The table collects the calculated bulk modulus, Debye temperature and Poisson's ratio of 10 crystals that contain selenium, obtained with MACE-MPA-0 as implemented in MACE 0.3.16.

| crystal | structure | bulk modulus (GPa) | elastic Debye temperature (K) | Poisson's ratio |
|---|---|---|---|---|
| ScRhSe | half-Heusler | 119.88 | 279.40 | 0.376 |
| Cu6SbAsSe8 | Amm2 | 53.77 | 198.18 | 0.369 |
| ZnNiSeS | Cm | 61.39 | 256.10 | 0.345 |
| Mn2TeSe | R3m | 38.10 | 192.23 | 0.336 |
| SiSnSe4 | P2_1/c | 40.43 | 200.39 | 0.326 |
| Cd6SeS5 | P-3m1 | 68.39 | 268.27 | 0.311 |
| Zn5HgSe3S3 | P3m1 | 58.25 | 261.06 | 0.307 |
| Mg3SnSe4 | Pm-3m | 58.35 | 288.75 | 0.293 |
| LaTlSe2 | R-3m | 34.50 | 176.43 | 0.274 |
| Nb2Se5 | Pbam | 7.26 | 127.28 | 0.145 |

The bulk modulus is highest for ScRhSe (119.88 GPa) and lowest for Nb2Se5 (7.26 GPa). In most cases, the Debye temperature is higher where the bulk modulus is higher. Counter to the trend, Cd6SeS5 shows a Debye temperature of 268.27 K, which is lower than the 288.75 K found for Mg3SnSe4, even though Cd6SeS5 has the higher bulk modulus (68.39 GPa against 58.35 GPa).